Computed values of effective electron mass and formation energy for crystals that contain gallium

The table lists the effective electron mass and formation energy of 16 crystals that contain gallium, as calculated with PBE in the unnamed plane-wave code.

| crystal | structure | electron mass (mₑ) | formation energy (eV/atom) |
|---|---|---|---|
| Ga4In4AsP7 | Pm | 0.05 | −0.3109 |
| GaAgAsCl | I2_12_12_1 | 0.10 | −0.3117 |
| Ga3As2P | Imm2 | 0.04 | −0.3729 |
| YGa2N3 | Immm | 0.11 | −0.4572 |
| Sc2AlGa3N6 | Cm | 0.22 | −0.7455 |
| LiGaAsCl | I2_12_12_1 | 0.53 | −0.7520 |
| ScGa2N3 | Cm | 0.21 | −0.7882 |
| GaAlN2 | Cm | 0.23 | −0.9051 |
| Sc3Ga2N5 | C2/m | 0.49 | −1.0757 |
| Sc3AlGa2N6 | Cm | 0.32 | −1.1424 |
| Sc3Al2GaN6 | R3 | 0.29 | −1.2714 |
| AlGaIn2O6 | Pm | 0.22 | −1.9506 |
| CsGaBrF2 | Imm2 | 0.91 | −2.0890 |
| ScGa3O6 | R3 | 0.31 | −2.2001 |
| AlGaO3 | R32 | 0.31 | −2.3758 |
| LaY2GaO6 | P3m1 | 0.65 | −2.8520 |

The highest formation energy in the table is found for Ga4In4AsP7 (−0.3109 eV/atom), the lowest for LaY2GaO6 (−2.8520 eV/atom). Where the formation energy is higher, the effective electron mass is, as a rule, smaller. An exception is formed by LiGaAsCl and AlGaIn2O6: the formation energy of LiGaAsCl (−0.7520 eV/atom) is higher than that of AlGaIn2O6 (−1.9506 eV/atom), yet its effective electron mass (0.53 mₑ) is larger than that of AlGaIn2O6 (0.22 mₑ). For the 4 crystals that contain oxygen, the formation energy averages −2.3446 eV/atom, whereas the remaining crystals average −0.8518 eV/atom.